### Results for point defects in crystals that contain silicon: change in volume per atom and distance to the site's neighbours

The table lists change in volume per atom and distance to the site's neighbours for 16 point defects in crystals that contain silicon. We compute all values with MACE-MPA-0 in MACE.

| crystal | crystal structure | defect | change in volume (%) | mean distance to neighbours (Å) |
|---|---|---|---|---|
| MoSiC2 | P-4m2 | Nb-doped, cell of 32 atoms | 0.320 | 2.1108 |
| Si3N4 | P6_3/m | 6.25% O | 0.585 | 1.8181 |
| Si3Ge | R-3m | Ga-doped, cell of 32 atoms | 0.295 | 2.3881 |
| Pt2MoSi3 | Pmc2_1 | Zn-doped, cell of 24 atoms | 0.595 | 2.6279 |
| Ti3PdSi4 | Pm | 25% Bi | 14.106 | 2.9071 |
| SiPbB2O6 | R-3 | Sb-doped, cell of 40 atoms | -2.356 | 2.4801 |
| Si3CO8 | C2 | Al-doped, cell of 48 atoms | 0.840 | 1.7509 |
| CrCo2Si | Heusler | Nb-doped, cell of 32 atoms | 1.615 | 2.4970 |
| Mg2SiO4 | spinel | Se-doped, cell of 28 atoms | 8.087 | 2.1705 |
| Si5Ge3 | Cmm2 | 10% Ga | 1.194 | 2.4091 |
| Ni3PtSi4 | P4mm | 16.7% Co | -0.221 | 2.5129 |
| SiGe3O8 | Pmmm | Bi-doped, cell of 36 atoms | 4.928 | 2.0732 |
| TiSiGeSnO8 | Imm2 | N-doped, cell of 36 atoms | 0.407 | 1.8967 |
| ZnSiN2 | P3m1 | In-doped, cell of 36 atoms | 2.121 | 2.1076 |
| HfSiC2 | Cm | Sc-doped, −1.5% biaxial strain in the (11-20) plane, cell of 32 atoms | -0.014 | 2.1444 |
| RuSi | P2_13 | Ni-doped, cell of 32 atoms | -1.092 | 2.6664 |

Ti3PdSi4 with 25% Bi has the largest distance to the site's neighbours in the table, at 2.9071 Å, and Al-doped Si3CO8 the smallest, at 1.7509 Å. In this table the change in volume per atom and the distance to the site's neighbours show no clear relation. Si3N4 with 6.25% O and Zn-doped Pt2MoSi3 have nearly the same change in volume per atom (0.585 % and 0.595 %), but their distance to the site's neighbours differs clearly: 1.8181 Å against 2.6279 Å. The 3 crystals that contain carbon have a mean distance to the site's neighbours of 2.0020 Å. The others average 2.3504 Å.